In the table below are the defect formation energy, maximum shift of a host atom and outward shift of the neighbours of 12 zinc vacancies. These values were not taken from elsewhere but calculated by us with PBEsol in GPAW.

| crystal | crystal structure | defect | defect formation energy (eV) | max. shift of a host atom (Å) | mean outward shift of neighbours (Å) |
|---|---|---|---|---|---|
| MgZn2O3 | C2/m | Zn vacancy (site 2 of 2), cell of 23 atoms | 4.3 | 0.13 | 0.114 |
| CdZnS2 | P3m1 | Zn vacancy (site 1 of 3), cell of 35 atoms | 4.1 | 0.28 | -0.008 |
| ZnSiO3 | Imm2 | Zn vacancy, cell of 29 atoms | 4.7 | 0.20 | 0.097 |
| MgZnS2 | P-4m2 | Zn vacancy, +1.5% biaxial strain in the (001) plane, cell of 31 atoms | 4.7 | 0.10 | 0.056 |
| ZnCdO2 | P3m1 | Zn vacancy (site 3 of 3), cell of 35 atoms | 5.3 | 0.37 | 0.331 |
| SrZn2P2 | P-3m1 | Zn vacancy, cell of 29 atoms | 2.5 | 0.12 | 0.014 |
| ZnSe2 | Pa-3 | Zn vacancy, cell of 23 atoms | 1.8 | 0.06 | -0.031 |
| Zn2SeS | P-4m2 | Zn vacancy, cell of 31 atoms | 3.5 | 0.21 | -0.122 |
| Zn2In2S5 | – | Zn vacancy (site 2 of 2), sheet, cell of 35 atoms | 1.0 | 0.26 | -0.112 |
| NaZn13 | Fm-3c | Zn vacancy (10-fold site), cell of 27 atoms | 1.1 | 0.16 | -0.066 |
| ZnS | Imm2 | Zn vacancy, +0.75% biaxial strain in the (110) plane, cell of 31 atoms | 4.1 | 0.07 | -0.062 |
| Zn2InCuSe4 | I-42m | Zn vacancy, cell of 31 atoms | 2.2 | 0.17 | -0.159 |

In most cases, the crystals whose outward shift of the neighbours is larger are also those whose defect formation energy is higher. This tendency does not hold everywhere. The Zn vacancy in ZnSe2 has a larger outward shift of the neighbours than the Zn vacancy in Zn2SeS (-0.031 Å against -0.122 Å), yet its defect formation energy of 1.8 eV is lower than the 3.5 eV of the Zn vacancy in Zn2SeS. The 3 crystals that contain oxygen have a mean outward shift of the neighbours of 0.181 Å, against -0.054 Å for the remaining ones. All defects considered here are neutral, with energies given for atoms exchanged with the pure elements.